Volume per atom, net spin moment per atom and formation energy of crystals that contain palladium: calculated values

For 11 crystals that contain palladium, the volume per atom, net spin moment per atom and formation energy were computed with PBE in VASP 6.6.1, and the results appear in the table.

| crystal | volume per atom (Å³) | net moment per atom (μB) | formation energy (eV/atom) |
|---|---|---|---|
| Sc2CrPdSi3 (Pnma) | 16.3 | 0.00 | -0.62 |
| MnFePd (Cm) | 13.2 | 0.00 | 0.08 |
| MnPd4Rh (Pnma) | 14.8 | 0.00 | -0.09 |
| Co3PdSb8 (R-3) | 21.2 | 0.00 | -0.14 |
| Co4NiPdGe2O8 (C2/m) | 10.4 | 0.03 | -0.93 |
| Ni2Pd (CdI2 type) | 12.6 | 0.55 | 0.07 |
| Fe2PdPt5 (Fmmm) | 14.8 | 0.96 | -0.16 |
| MnPd3 (Cu3Au type) | 15.1 | 1.15 | -0.23 |
| Fe2CoNi4Pd (C2/m) | 11.8 | 1.29 | -0.04 |
| EuPdPtAs2 (P4/nmm) | 19.9 | 1.36 | -0.79 |
| MnCoPdPt (P4mm) | 13.9 | 1.42 | -0.05 |

The mean net spin moment per atom was 1.25 μB for the 3 crystals that contain platinum and 0.38 μB for the remainder. Across these crystals, the net spin moment per atom and the volume per atom appeared to vary independently.